The table below lists the ionisation energy, electron affinity and band gap of 11 films with (11-20) faces. All values were calculated with PW91 in VASP. The crystal structures were relaxed beforehand with PBEsol, a different method from the one used for the values here.

<table>
<tr><th>crystal</th><th>crystal structure</th><th>film</th><th>ionisation energy (eV)</th><th>electron affinity (eV)</th><th>band gap (eV)</th></tr>
<tr><td>ScAlO3(11-20)</td><td>R3c</td><td>10.1 Å</td><td>6.69</td><td>2.8</td><td>3.9</td></tr>
<tr><td>ScInN2(11-20)</td><td>P3m1</td><td>3.5 Å</td><td>4.53</td><td>3.0</td><td>1.5</td></tr>
<tr><td>SiGeSn2(11-20)</td><td>R3m</td><td>4.2 Å, H-capped</td><td>5.03</td><td>3.3</td><td>1.7</td></tr>
<tr><td>MgZnTe2(11-20)</td><td>R3m</td><td>8.8 Å</td><td>5.56</td><td>3.4</td><td>2.1</td></tr>
<tr><td>SiGe3(11-20)</td><td>P3m1</td><td>9.9 Å, H-capped</td><td>4.59</td><td>3.4</td><td>1.1</td></tr>
<tr><td>Si(11-20)</td><td>P6_3/mmc</td><td>9.6 Å, H-capped</td><td>4.83</td><td>3.5</td><td>1.3</td></tr>
<tr><td>Si3Ge(11-20)</td><td>R3m</td><td>7.8 Å, H-capped</td><td>4.74</td><td>3.5</td><td>1.2</td></tr>
<tr><td>Pb3TeSeS(11-20)</td><td>P3m1</td><td>6.5 Å</td><td>4.55</td><td>4.0</td><td>0.5</td></tr>
<tr><td>AlGa4Sb5(11-20)</td><td>R3m</td><td>8.7 Å</td><td>4.62</td><td>4.0</td><td>0.6</td></tr>
<tr><td>AgInTe2(11-20)</td><td>R3m</td><td>8.8 Å</td><td>4.58</td><td>4.4</td><td>0.2</td></tr>
<tr><td>Al2AsP(11-20)</td><td>R3m</td><td>5.9 Å</td><td>5.49</td><td>5.2</td><td>0.3</td></tr>
</table>

The largest band gap in the table belongs to ScAlO3(11-20), at 3.9 eV. At the other end, AgInTe2(11-20) has the smallest band gap, at 0.2 eV. The band gap mostly runs against the electron affinity. Crystals whose electron affinity is larger generally show a smaller band gap. A case that breaks the pattern is MgZnTe2(11-20). Its electron affinity of 3.4 eV is larger than the 3.0 eV of ScInN2(11-20), and yet its band gap, at 2.1 eV, is larger than the 1.5 eV of ScInN2(11-20).